Fermi velocity, volume per atom and density of states near the Fermi level of crystals that contain cobalt

This table reports calculated Fermi velocity, volume per atom and density of states near the Fermi level for 9 crystals that contain cobalt. The calculations used PBE in VASP 6.6.1.

| crystal | structure | mean Fermi velocity (×10⁵ m/s) | volume per atom (Å³) | DOS within 0.2 eV of the Fermi level (states/eV per atom) |
|---|---|---|---|---|
| CoAuAs2 | P-3m1 | 4.0 | 17.1 | 0.7 |
| AlCoAg | R3m | 3.3 | 14.5 | 0.7 |
| Zn2CoMo | P4/mmm | 2.5 | 13.7 | 1.1 |
| TiCo | WC type | 2.2 | 13.6 | 1.4 |
| Co2CuAg | P3m1 | 4.5 | 13.0 | 0.6 |
| Al2CoNi | Pmm2 | 3.1 | 12.4 | 0.6 |
| Co2NiPt | P4/mmm | 3.2 | 12.2 | 1.0 |
| Co2NiRu | Pmm2 | 2.3 | 11.7 | 1.2 |
| Co3Cu | Cmmm | 2.6 | 11.1 | 1.2 |

In most cases, the density of states near the Fermi level is lower where the Fermi velocity is higher. Comparing CoAuAs2 with Al2CoNi gives a counterexample. The Fermi velocity of CoAuAs2 (4.0 ×10⁵ m/s) exceeds that of Al2CoNi (3.1 ×10⁵ m/s), while the density of states near the Fermi level of CoAuAs2 (0.7 states/eV per atom) is higher than that of Al2CoNi (0.6 states/eV per atom).